For 15 crystals that contain zirconium we calculated the minimum direct gap, volume per atom and formation energy with PW91, using SIESTA, and the results are collected in the following table. The mean atomic mass simply follows from each formula and does not come from the calculations.

| crystal | structure | minimum direct gap (eV) | volume per atom (Å³) | mean atomic mass (u) | formation energy (eV/atom) |
|---|---|---|---|---|---|
| ZrSnPb2O6 | R3m | 2.8 | 14.758 | 72.03 | -2.06 |
| ZrTi2Pb3O9 | Pmm2 | 2.4 | 13.920 | 63.50 | -2.49 |
| ZrSi2GeO8 | C2 | 4.3 | 15.995 | 29.00 | -2.49 |
| ZrAl2PbO6 | P4/mmm | 2.6 | 10.487 | 44.84 | -2.71 |
| MgZrAl2O6 | P4/mmm | 2.6 | 9.781 | 26.55 | -2.90 |
| ZrSiO4 | F-43m | 5.2 | 23.891 | 30.55 | -2.95 |
| Ba2ZrSnO6 | Fm-3m | 3.5 | 14.943 | 58.06 | -2.96 |
| SrZr2PbO6 | P4/mmm | 3.0 | 14.607 | 57.33 | -3.00 |
| BaZrAl2O6 | P4/mmm | 2.1 | 10.777 | 37.85 | -3.11 |
| CaZrAl2O6 | P4/mmm | 2.4 | 10.019 | 28.13 | -3.16 |
| ZrTiO4 | R-3m | 1.8 | 10.338 | 33.85 | -3.27 |
| ZrTiO4 | I4_1/a | 3.2 | 10.985 | 33.85 | -3.45 |
| BaSrZr2O6 | Fm-3m | 3.1 | 14.804 | 50.34 | -3.52 |
| ZrHfO4 | Cmmm | 3.5 | 12.906 | 55.62 | -3.55 |
| ZrHfO4 | Pc | 4.1 | 11.488 | 55.62 | -3.57 |

The largest volume per atom belongs to ZrSiO4 (23.891 Å³). The smallest volume per atom belongs to MgZrAl2O6 (9.781 Å³). As a rule of thumb for this table, the volume per atom is larger in crystals whose minimum direct gap is larger. ZrHfO4 (Pc) and ZrSnPb2O6 go against this. Although ZrHfO4 (Pc) has the larger minimum direct gap of the two, 4.1 eV against 2.8 eV, its volume per atom is smaller, 11.488 Å³ against 14.758 Å³. Taking only the 4 crystals that contain aluminium, we get a mean volume per atom of 10.266 Å³. The other crystals give 14.421 Å³.

Not every crystal in this set is necessarily one that can be made. Calculations like these do not settle that question, and some of the entries exist only on paper.